Calculated longitudinal speed of sound, transverse speed of sound and Poisson's ratio for crystals that contain tin

The table below lists the longitudinal speed of sound, transverse speed of sound and Poisson's ratio of 9 crystals that contain tin, all of which I calculated with PBEsol in the unnamed code.

\begin{tabular}{lrrrr}
\hline
crystal & structure & longitudinal speed of sound (km/s) & transverse speed of sound (km/s) & Poisson's ratio \\
\hline
CuAuPd4Sn2 & Pmmm & 4.17 & 1.73 & 0.3956 \\
ZnSnSbP & Cc & 4.33 & 2.43 & 0.2711 \\
Ti2SnPbO6 & I4mm & 4.36 & 2.46 & 0.2649 \\
ZnCuAgSnS4 & I-4 & 4.67 & 2.23 & 0.3517 \\
Cd2SiSnP4 & I-4 & 5.14 & 2.76 & 0.2967 \\
CeSnO4 & R-3m & 6.15 & 2.94 & 0.3518 \\
Si6GeSn5N16 & P1 & 7.15 & 3.91 & 0.2869 \\
Si3GeSn2N8 & Cc & 7.69 & 4.15 & 0.2940 \\
Si3Sn3N8 & Imm2 & 7.99 & 4.53 & 0.2641 \\
\hline
\end{tabular}

- I find the highest longitudinal speed of sound for Si3Sn3N8 and the lowest for CuAuPd4Sn2, at 7.99 km/s and 4.17 km/s respectively.
- I see a general tendency for the transverse speed of sound to be higher in crystals whose longitudinal speed of sound is higher.
- Compare ZnCuAgSnS4 and ZnSnSbP. Although the longitudinal speed of sound of ZnCuAgSnS4 (4.67 km/s) is higher than that of ZnSnSbP (4.33 km/s), the transverse speed of sound of ZnCuAgSnS4 (2.23 km/s) is lower than that of ZnSnSbP (2.43 km/s).
- Among the crystals that contain nitrogen, 3 in all, the longitudinal speed of sound averages 7.61 km/s. The remaining crystals average 4.80 km/s.